## Computed maximum shift of a host atom and defect formation energy for point defects in crystals that contain antimony

For 11 point defects in crystals that contain antimony I have computed the maximum shift of a host atom and defect formation energy with PBE, using Quantum ESPRESSO 7.5. The results are collected in the table below.

```
crystal       crystal structure                                                                        defect  max. shift of a host atom (Å)  defect formation energy (eV)
Ga4In2Sb3As3               P3m1                                             Ga interstitial, cell of 37 atoms                          2.658                          1.20
Ca6SbAsN2                 Fm-3m                                             Ca interstitial, cell of 31 atoms                          1.224                          3.83
Ga3SbAsP                   P3m1                                                  As vacancy, cell of 23 atoms                          0.507                          2.63
RuSb2                      Pnnm  Sb-on-Ru antisite, −2.4% biaxial strain in the (001) plane, cell of 24 atoms                          0.378                          2.87
In5SbP4                     R3m                                             In interstitial, cell of 31 atoms                          0.290                          2.18
AlSb                zinc blende                                           Sb-on-Al antisite, cell of 32 atoms                          0.270                          1.34
Al2SbP                    P-4m2                                            Sb-on-P antisite, cell of 32 atoms                          0.223                          0.75
PbSbBrO2                   I4mm                                                  Br vacancy, cell of 24 atoms                          0.104                          2.41
YPdSb              half-Heusler                                             Pd interstitial, cell of 25 atoms                          0.067                          0.42
Cu4SbAs                    P4mm                    Cu vacancy (next to 1 As, 4 Cu and 4 Sb), cell of 23 atoms                          0.056                         -0.04
Nb2MnCoSb2                  R3m                                           Mn-on-Co antisite, cell of 24 atoms                          0.031                          1.10
```

By and large, maximum shift of a host atom and defect formation energy move in the same direction in this table. A counterexample: the Ga interstitial in Ga4In2Sb3As3 (maximum shift of a host atom 2.658 Å, defect formation energy 1.20 eV) and the Sb-on-Ru antisite in RuSb2 (maximum shift of a host atom 0.378 Å, defect formation energy 2.87 eV). The maximum shift of a host atom of the Ga interstitial in Ga4In2Sb3As3 is larger, yet its defect formation energy is lower. The highest defect formation energy in the table belongs to the Ca interstitial in Ca6SbAsN2 and the lowest to the Cu vacancy in Cu4SbAs.

Each defect is taken as neutral, and atoms are exchanged with the pure elements when computing its energy.